## Shear modulus and mean nearest-neighbour distance of crystals of space group Fm-3m that contain oxygen

For 11 crystals of space group Fm-3m that contain oxygen, the shear modulus and mean nearest-neighbour distance were calculated with SevenNet-0, using SevenNet 0.13.0. The results are gathered in the table below.

| crystal | shear modulus (GPa) | mean nearest-neighbour distance (Å) |
|---|---|---|
| Ca2MgSO6 | 74.4 | 1.93 |
| In6IrSi2O8 | 21.9 | 2.00 |
| NaLaTi2O6 | 93.0 | 2.11 |
| Ba2LiRuO6 | 39.4 | 2.14 |
| Ti2SnPbO6 | 82.5 | 2.14 |
| Na2NbSbO6 | 96.0 | 2.16 |
| Sr2TiPbO6 | 63.2 | 2.17 |
| BaSrRu2O6 | 52.9 | 2.18 |
| ScPb2SbO6 | 74.1 | 2.19 |
| BaSrTa2O6 | 75.2 | 2.22 |
| SrHf2PbO6 | 88.8 | 2.25 |

Among the crystals in the table, SrHf2PbO6 has the largest mean nearest-neighbour distance (2.25 Å), and Ca2MgSO6 has the smallest mean nearest-neighbour distance (1.93 Å). The shear modulus and the mean nearest-neighbour distance seem to vary independently of each other in this table.